## Table of minimum direct gap and ionisation energy for films with (100) faces

Calculated with HSE06@PBE in GPAW, the minimum direct gap and ionisation energy of 13 films with (100) faces are collected in the table below. Structures used here come from an earlier relaxation with PBEsol.

| crystal | crystal structure | film | minimum direct gap (eV) | ionisation energy (eV) |
|---|---|---|---|---|
| NaLaCd4P4(100) | P2/m | 14.0 Å | 1.63 | 4.58 |
| Si3Ge(100) | C2/m | 12.7 Å, H-capped | 1.61 | 5.00 |
| BaHCl(100) | P4/nmm | 6.5 Å | 4.54 | 5.18 |
| Al2GaAs2P(100) | Imm2 | 9.9 Å | 1.93 | 5.69 |
| Zn2HgSe3(100) | Imm2 | 8.2 Å | 2.22 | 6.18 |
| GaInN2(100) | Pmn2_1 | 6.7 Å | 1.95 | 6.28 |
| Mg3Se2S(100) | I-4m2 | 6.2 Å | 3.71 | 6.53 |
| MgZnCdO3(100) | Imm2 | 10.0 Å | 2.28 | 6.72 |
| PbClF(100) | P4/nmm | 10.2 Å | 4.63 | 7.12 |
| Na2MgCl4(100) | Pbam | 17.2 Å | 5.23 | 7.77 |
| Mg3H2Cl4(100) | I4/mmm | 3.6 Å | 5.44 | 8.37 |
| NbGaO4(100) | I-4m2 | 7.6 Å | 5.12 | 8.41 |
| HfGeO4(100) | Cmmm | 13.0 Å | 2.84 | 9.23 |

The table shows a tendency for a larger minimum direct gap to go along with a higher ionisation energy. One exception is BaHCl(100): its minimum direct gap is larger than that of GaInN2(100) (4.54 eV against 1.95 eV), yet its ionisation energy is lower (5.18 eV against 6.28 eV). Another such case involves PbClF(100) and HfGeO4(100). Although the minimum direct gap of PbClF(100) (4.63 eV) is larger than that of HfGeO4(100) (2.84 eV), the ionisation energy of PbClF(100) is lower, at 7.12 eV compared with 9.23 eV. The highest ionisation energy in the table belongs to HfGeO4(100) (9.23 eV), the lowest to NaLaCd4P4(100) (4.58 eV). For BaHCl(100), minimum direct gap is 4.54 eV and ionisation energy is 5.18 eV. For PbClF(100), minimum direct gap is nearly the same at 4.63 eV, while ionisation energy is clearly different at 7.12 eV.